Point defects in crystals that contain carbon compared by density of states near the Fermi level and defect formation energy

The table below gathers 18 point defects in crystals that contain carbon and gives their density of states near the Fermi level and defect formation energy, all calculated with PBE in GPAW.

\begin{tabular}{lrrrr}
\hline
crystal & crystal structure & defect & DOS within 0.4 eV of the Fermi level (states/eV per atom) & defect formation energy (eV) \\
\hline
Zr4WC5 & R-3m & Zr interstitial, cell of 31 atoms & 0.282 & 6.444 \\
Zr2Hf3C2N3 & Cm & Hf vacancy (site 3 of 3), cell of 29 atoms & 0.203 & 4.338 \\
Ta2NbC3 & Immm & Ta vacancy, cell of 29 atoms & 0.273 & 3.956 \\
Nb2AlC & P6\_3/mmc & Al vacancy, cell of 31 atoms & 0.471 & 3.192 \\
Ta2Mo2CN3 & P3m1 & N vacancy (site 2 of 3), cell of 31 atoms & 0.396 & 3.006 \\
Hf2TiCN2 & P3m1 & Hf vacancy (next to 6 N), cell of 23 atoms & 0.199 & 3.003 \\
Ta2Nb2CN3 & P3m1 & N vacancy (site 1 of 3), cell of 31 atoms & 0.365 & 2.869 \\
Si7C & Amm2 & Si vacancy (site 2 of 5), cell of 31 atoms & 0.175 & 1.609 \\
Hf3TiC3N & R3m & C vacancy (site 2 of 3), cell of 31 atoms & 0.227 & 1.405 \\
ZrHf4C5 & R-3m & C vacancy (site 1 of 3), cell of 29 atoms & 0.153 & 0.984 \\
Hf2CS & R-3m & H interstitial, cell of 29 atoms & 0.251 & 0.930 \\
HfTaC2 & R-3m & Ta-on-Hf antisite, cell of 28 atoms & 0.278 & 0.803 \\
Zr4AlGaC2 & P-6m2 & Al-on-Ga antisite, cell of 32 atoms & 0.392 & 0.345 \\
TaSi3Ge2C2 & Pm & Si-on-Ge antisite (2-fold site), cell of 32 atoms & 0.215 & 0.160 \\
NbC & zinc blende & H interstitial, cell of 33 atoms & 0.479 & -0.059 \\
Si3Ge3C2 & P3m1 & Si-on-Ge antisite (next to 1 Ge and 3 Si), cell of 32 atoms & 0.141 & -0.272 \\
Si2GeC & P3m1 & Si-on-Ge antisite (site 1 of 3), cell of 36 atoms & 0.190 & -0.337 \\
Hf7TiC4N4 & Pmm2 & N-on-C antisite (next to 4 Hf and 2 Ti), cell of 32 atoms & 0.216 & -1.285 \\
\hline
\end{tabular}

Knowing the defect formation energy of a crystal here says little about its density of states near the Fermi level, as the two do not follow each other in any clear way. Among the 4 entries that contain niobium, the mean density of states near the Fermi level is 0.397 states/eV per atom, while for the others it is 0.237 states/eV per atom. All defects are taken as neutral, with energies given for atoms exchanged with the pure elements.